Computed density of states near the Fermi level and Fermi velocity of crystals that contain oxygen

This table records the calculated density of states near the Fermi level and Fermi velocity for 10 crystals that contain oxygen. All calculations were done with PBEsol in Quantum ESPRESSO.

```json
[
  {"crystal": "LiO", "structure": "rock salt", "DOS within 0.2 eV of the Fermi level (states/eV per atom)": 1.2, "mean Fermi velocity (×10⁵ m/s)": 2.53},
  {"crystal": "NiO", "structure": "P6_3/mmc", "DOS within 0.2 eV of the Fermi level (states/eV per atom)": 1.0, "mean Fermi velocity (×10⁵ m/s)": 3.05},
  {"crystal": "ZnCuO2", "structure": "P-4m2", "DOS within 0.2 eV of the Fermi level (states/eV per atom)": 0.6, "mean Fermi velocity (×10⁵ m/s)": 1.93},
  {"crystal": "CaCO", "structure": "I4mm", "DOS within 0.2 eV of the Fermi level (states/eV per atom)": 0.5, "mean Fermi velocity (×10⁵ m/s)": 4.63},
  {"crystal": "TaInO2", "structure": "R-3m", "DOS within 0.2 eV of the Fermi level (states/eV per atom)": 0.4, "mean Fermi velocity (×10⁵ m/s)": 6.12},
  {"crystal": "Cu2SeO", "structure": "R-3m", "DOS within 0.2 eV of the Fermi level (states/eV per atom)": 0.4, "mean Fermi velocity (×10⁵ m/s)": 5.49},
  {"crystal": "InHgO2", "structure": "R-3m", "DOS within 0.2 eV of the Fermi level (states/eV per atom)": 0.4, "mean Fermi velocity (×10⁵ m/s)": 3.51},
  {"crystal": "CdO", "structure": "CsCl type", "DOS within 0.2 eV of the Fermi level (states/eV per atom)": 0.3, "mean Fermi velocity (×10⁵ m/s)": 1.60},
  {"crystal": "ZnO", "structure": "CsCl type", "DOS within 0.2 eV of the Fermi level (states/eV per atom)": 0.3, "mean Fermi velocity (×10⁵ m/s)": 1.48},
  {"crystal": "KGaSeO", "structure": "Pmm2", "DOS within 0.2 eV of the Fermi level (states/eV per atom)": 0.2, "mean Fermi velocity (×10⁵ m/s)": 3.95}
]
```

LiO gave the highest density of states near the Fermi level of all the crystals listed (1.2 states/eV per atom), and KGaSeO gave the lowest density of states near the Fermi level (0.2 states/eV per atom). The Fermi velocity did not follow the density of states near the Fermi level in any clear way across these crystals.